The following table contains band gap, volume per atom and density for 8 crystals of space group Cm that contain phosphorus. The values were calculated with CP2K 2026.2 at the PBE+D3 level.

| crystal | band gap (eV) | volume per atom (Å³) | density (g/cm³) |
|---|---|---|---|
| AlGa3AsP3 | 1.3 | 21.26 | 3.95 |
| Al2InAsP2 | 1.3 | 23.13 | 3.66 |
| Al5InAs2P4 | 1.1 | 22.26 | 3.25 |
| Al7InSb4As2P2 | 0.7 | 26.24 | 3.97 |
| Ga4SbAs2P | 0.0 | 24.09 | 5.01 |
| Ga6Sb5P | 0.0 | 28.08 | 5.21 |
| GaIn4Sb3P2 | 0.0 | 30.48 | 5.21 |
| GaIn4Sb3AsP | 0.0 | 31.14 | 5.33 |

Crystals with a larger volume per atom tend to have a higher density as well. An exception is formed by Al2InAsP2 and AlGa3AsP3: the volume per atom of Al2InAsP2 (23.13 Å³) is larger than that of AlGa3AsP3 (21.26 Å³), yet its density (3.66 g/cm³) is lower than that of AlGa3AsP3 (3.95 g/cm³). The density of a crystal equals its mean atomic mass over its volume per atom. If the mass is expressed in u and the volume in Å³, multiplication by 1.6605 yields the density in g/cm³. Among the crystals listed, GaIn4Sb3AsP has the largest volume per atom, at 31.14 Å³, and AlGa3AsP3 the smallest, at 21.26 Å³.

With PBE+D3, band gaps are usually obtained smaller than those measured.